A table of crystals that contain selenium and their density and mean nearest-neighbour distance

UPET was used to compute the density and mean nearest-neighbour distance of 8 crystals that contain selenium with PET-OMat-S+D3(BJ). The table collects the results. The mean atomic mass is bookkeeping. It follows from the formula of each crystal.

```
crystal,density (g/cm³),mean nearest-neighbour distance (Å),mean atomic mass (u)
Bi4Sb4Te3Se3S6 (Pm),6.461,2.81,106.75
ZrSnSe2S2 (P-3m1),5.115,2.64,72.00
Mo4Se7S (P3m1),6.889,2.51,80.72
Zn3HgSeS3 (P3m1),5.455,2.37,71.49
TaCu3Se4 (P-43m),6.630,2.43,85.93
W2SeS3 (Pmn2_1),8.251,2.43,90.47
Si2SeS3 (P-3m1),3.378,2.33,38.55
W4Se3S5 (P1),8.462,2.44,94.38
```

At the top for density stands W4Se3S5, with 8.462 g/cm³. At the bottom stands Si2SeS3, with 3.378 g/cm³. The density and the mean atomic mass tend to rise together. Where the density is higher, the mean atomic mass is usually higher too. The tendency does not hold for Mo4Se7S and Bi4Sb4Te3Se3S6. With 6.889 g/cm³ against 6.461 g/cm³, Mo4Se7S has the higher density, but with 80.72 u against 106.75 u, its mean atomic mass is lower. More room per atom explains the result. At 27.44 Å³, the atoms of Bi4Sb4Te3Se3S6 have more space than those of Mo4Se7S, at 19.46 Å³. This outweighs their greater mass and makes Bi4Sb4Te3Se3S6 the less dense crystal.